### Electron affinity, ionisation energy and band gap in films that contain nitrogen

Listed are 18 films that contain nitrogen with their electron affinity, ionisation energy and band gap, as calculated with PBEsol in SIESTA. Structural relaxation preceded the calculations and was done with r2SCAN.

| crystal | crystal structure | film | electron affinity (eV) | ionisation energy (eV) | band gap (eV) |
|---|---|---|---|---|---|
| B2PN(11-20) | R3m | 8.7 Å | 4.65 | 4.9 | 0.20 |
| InN(10-10) | wurtzite | 9.2 Å | 4.62 | 5.1 | 0.45 |
| HfNbNO3(100) | P2_1 | 5.0 Å | 4.52 | 6.8 | 2.28 |
| In3AsPN(11-20) | P3m1 | 7.9 Å | 4.36 | 5.0 | 0.66 |
| AlGaIn4N6(010) | Cm | 10.2 Å | 4.31 | 5.1 | 0.74 |
| InAlN2(11-20) | R3m | 9.9 Å | 4.15 | 5.1 | 0.94 |
| AlGa2N3(100) | Cmc2_1 | 4.7 Å | 3.95 | 5.4 | 1.49 |
| YWN3(001) | C2/c | 5.8 Å | 3.42 | 5.1 | 1.70 |
| YSc5N6(010) | Cmmm | 6.8 Å | 3.40 | 3.6 | 0.18 |
| Sc2AlIn3N6(010) | C2/m | 9.6 Å | 3.36 | 3.8 | 0.44 |
| ScInN2(11-20) | P3m1 | 8.9 Å | 3.10 | 4.4 | 1.28 |
| AlBSbN(11-20) | P3m1 | 3.4 Å | 3.07 | 4.8 | 1.71 |
| Sc3Al2N5(100) | C2/m | 17.6 Å | 3.00 | 3.8 | 0.82 |
| YSc4N5(100) | C2/m | 9.3 Å | 2.96 | 3.6 | 0.60 |
| ScGaN2(11-20) | P3m1 | 5.0 Å | 2.68 | 4.2 | 1.54 |
| YSc2AlInN5(010) | Imm2 | 4.6 Å | 2.63 | 3.7 | 1.06 |
| La2BiN(100) | P4/nmm | 4.8 Å | 2.10 | 2.9 | 0.78 |
| ScAlN2(010) | Cm | 10.1 Å | 1.59 | 4.3 | 2.67 |

Electron affinity and ionisation energy tend to rise together, a larger electron affinity mostly going with a higher ionisation energy. Although the electron affinity of B2PN(11-20) is larger than that of AlGa2N3(100) (4.65 eV against 3.95 eV), its ionisation energy is lower (4.9 eV against 5.4 eV). For the 8 crystals that contain scandium, the mean electron affinity is 2.84 eV, against 3.92 eV for the others. Among these crystals the electron affinity is largest for B2PN(11-20) (4.65 eV) and smallest for ScAlN2(010) (1.59 eV).